# Calculated mean nearest-neighbour distance and effective hole mass of crystals that contain gallium

The table lists the mean nearest-neighbour distance and effective hole mass of 14 crystals that contain gallium. All values were calculated with r2SCAN in VASP. These calculations do not show whether all of these crystals can be made. Some exist only on paper.

<table>
<tr><th>crystal</th><th>structure</th><th>mean nearest-neighbour distance (Å)</th><th>hole mass (mₑ)</th></tr>
<tr><td>AlGaIn2Sb2As2</td><td>Pmm2</td><td>2.5868</td><td>0.072</td></tr>
<tr><td>GaInBP3</td><td>Imm2</td><td>2.2428</td><td>0.234</td></tr>
<tr><td>Al3GaP4</td><td>Amm2</td><td>2.3668</td><td>0.322</td></tr>
<tr><td>GaInHgSe4</td><td>I-4</td><td>2.4889</td><td>0.293</td></tr>
<tr><td>GaB4N5</td><td>R3m</td><td>1.5690</td><td>0.883</td></tr>
<tr><td>ScAl3Ga2N6</td><td>C2/m</td><td>2.0340</td><td>0.626</td></tr>
<tr><td>GaIn3H12</td><td>R-3m</td><td>1.8386</td><td>0.390</td></tr>
<tr><td>AlGaInSb3</td><td>P1</td><td>2.6860</td><td>0.124</td></tr>
<tr><td>Al3Ga2P5</td><td>R3m</td><td>2.3646</td><td>0.314</td></tr>
<tr><td>AlGaInSb2P</td><td>C222_1</td><td>2.5655</td><td>0.137</td></tr>
<tr><td>Ga2O3</td><td>R-3c</td><td>1.9325</td><td>1.368</td></tr>
<tr><td>GaIn3N4</td><td>Pc</td><td>2.0528</td><td>0.155</td></tr>
<tr><td>GaAsO3</td><td>R3m</td><td>1.8338</td><td>1.617</td></tr>
<tr><td>GaIn5P6</td><td>P3m1</td><td>2.5043</td><td>0.212</td></tr>
</table>

Most crystals with a larger mean nearest-neighbour distance have a smaller effective hole mass. The rule is not strict. Compare Al3GaP4 with GaIn3N4. The mean nearest-neighbour distance is larger for Al3GaP4 (2.3668 Å) than for GaIn3N4 (2.0528 Å). Still, the effective hole mass of Al3GaP4 is larger, at 0.322 mₑ against 0.155 mₑ. Of all crystals in the table, GaAsO3 has the largest effective hole mass, at 1.617 mₑ. The smallest effective hole mass belongs to AlGaIn2Sb2As2, at 0.072 mₑ.